For 9 single layers, ionisation energy and electron affinity were calculated with PBE in PySCF 2.15.1 and are given in the table. The structures used here came from an earlier relaxation with PBEsol.

| crystal | ionisation energy (eV) | electron affinity (eV) |
|---|---|---|
| GeSnO4 | 8.86 | 6.010 |
| GeSnS4 | 6.75 | 5.712 |
| GeSnSe4 | 5.89 | 5.610 |
| Bi4Te3S3 | 5.57 | 5.072 |
| W3MoTe8 | 4.72 | 3.516 |
| ZnBiSbTe4 | 4.72 | 4.336 |
| PbO | 4.66 | 1.770 |
| WTe2 | 4.57 | 3.346 |
| MnBiSbTe4 | 4.45 | 3.902 |

The electron affinity ranged from 1.770 eV for PbO to 6.010 eV for GeSnO4. On the whole, a larger electron affinity went with a higher ionisation energy in this table. The comparison of MnBiSbTe4 with PbO ran the other way. With 3.902 eV against 1.770 eV, MnBiSbTe4 had the larger electron affinity, yet its ionisation energy of 4.45 eV was lower than the 4.66 eV of PbO. Averaged over the 3 crystals that contain germanium, the electron affinity was 5.777 eV. For the rest it was 3.657 eV.